### Shear modulus, bulk modulus and mean nearest-neighbour distance of crystals of space group I4/mmm

We calculated the shear modulus, bulk modulus and mean nearest-neighbour distance for 7 crystals of space group I4/mmm, using PBE+D3(BJ) in CP2K, and collected the results in the table that follows. Keep in mind that the mean atomic mass is fixed by the formula and isn't calculated.

| crystal | shear modulus (GPa) | bulk modulus (GPa) | mean atomic mass (u) | mean nearest-neighbour distance (Å) |
|---|---|---|---|---|
| LaC2 | 35 | 100.86 | 54 | 1.736 |
| Bi2SO2 | 22 | 89.05 | 96 | 2.506 |
| Bi2SeO2 | 35 | 83.14 | 106 | 2.538 |
| Bi2TeO2 | 39 | 77.07 | 116 | 2.577 |
| Sn | 11 | 50.37 | 119 | 3.301 |
| Li3Ag | 12 | 31.80 | 32 | 2.758 |
| Cs5KTe2H2 | 10 | 13.10 | 96 | 3.095 |

Of all the crystals here, the bulk modulus is highest for LaC2 (100.86 GPa) and lowest for Cs5KTe2H2 (13.10 GPa). If you sort by bulk modulus, the mean nearest-neighbour distances tend to drop as you go, so a higher bulk modulus mostly goes with a smaller mean nearest-neighbour distance. The tendency does not hold for every pair. Sn has the higher bulk modulus (50.37 GPa against 31.80 GPa for Li3Ag), yet its mean nearest-neighbour distance of 3.301 Å is larger than that of Li3Ag, at 2.758 Å. Take Bi2SO2 89.05 GPa, Bi2SeO2 83.14 GPa, Bi2TeO2 77.07 GPa: only one element changes, down its group, and the bulk modulus drops steadily along the way.